The table lists the maximum zone-centre phonon frequency without LO shift and Young's modulus of 11 crystals of space group I4/mmm, calculated with PBEsol in the unnamed plane-wave code.

| crystal | max. phonon at Γ, no LO shift (cm⁻¹) | Young's modulus (GPa) |
|---|---|---|
| Pb4Bi2O | 140.1 | 37.34 |
| Hf6Ta | 151.4 | 104.71 |
| Pb3Te2S | 174.5 | 68.40 |
| MoSn2 | 217.5 | 235.63 |
| Pd8Mo | 219.7 | 211.41 |
| TiMo2 | 264.5 | 245.98 |
| TaMo2 | 275.6 | 304.09 |
| V7Cu | 304.6 | 146.57 |
| TiNbAl2 | 315.2 | 164.00 |
| Sc2Al4FeGe2 | 398.6 | 146.48 |
| Ba3In2O5F2 | 673.6 | 98.36 |

Knowing the Young's modulus of a crystal in this table says little about its maximum zone-centre phonon frequency without LO shift. At the two ends of the Young's modulus range are TaMo2, with 304.09 GPa, and Pb4Bi2O, with 37.34 GPa. Crystals that contain molybdenum (4 of them) average 249.28 GPa in Young's modulus, compared with 109.41 GPa for the remaining entries.